## Formation energy, band gap and volume per atom of crystals that contain sodium

The table lists the formation energy, band gap and volume per atom of 11 crystals that contain sodium. The values were calculated with PBEsol in VASP.

| crystal | structure | formation energy (eV/atom) | band gap (eV) | volume per atom (Å³) |
|---|---|---|---|---|
| NaCu4Se3S | P3m1 | -0.3027 | 0.000 | 18.2 |
| Na4ZnAsP | R3m | -0.3658 | 0.684 | 25.5 |
| Na3InS2 | Pmmm | -0.6100 | 0.000 | 27.3 |
| NaHgBr2 | R-3m | -0.8652 | 0.000 | 27.7 |
| Na2Be3S4 | P-6m2 | -0.9371 | 2.341 | 19.9 |
| Na2O | Pn-3m | -0.9813 | 0.637 | 20.9 |
| NaCaO2 | P4/mmm | -1.8454 | 0.000 | 13.3 |
| BaNaHfBiO6 | F-43m | -2.3309 | 1.477 | 14.1 |
| NaLaO2 | I4_1/amd | -2.7472 | 3.098 | 16.1 |
| RbNaBeF4 | P6_3 | -3.0211 | 6.272 | 16.3 |
| NaScHf2O6 | I-42m | -3.2222 | 3.189 | 12.2 |

NaCu4Se3S has the highest formation energy in the table (-0.3027 eV/atom). The lowest belongs to NaScHf2O6 (-3.2222 eV/atom). The formation energy and the band gap tend to move in opposite directions. A higher formation energy usually goes with a smaller band gap. Compare Na4ZnAsP and NaCaO2. The formation energy is -0.3658 eV/atom for Na4ZnAsP and -1.8454 eV/atom for NaCaO2. The band gap is 0.684 eV for Na4ZnAsP and 0.000 eV for NaCaO2. So Na4ZnAsP has the higher formation energy but the larger band gap. Whether all of these crystals can be made is not shown by such calculations. Some of them exist only on paper.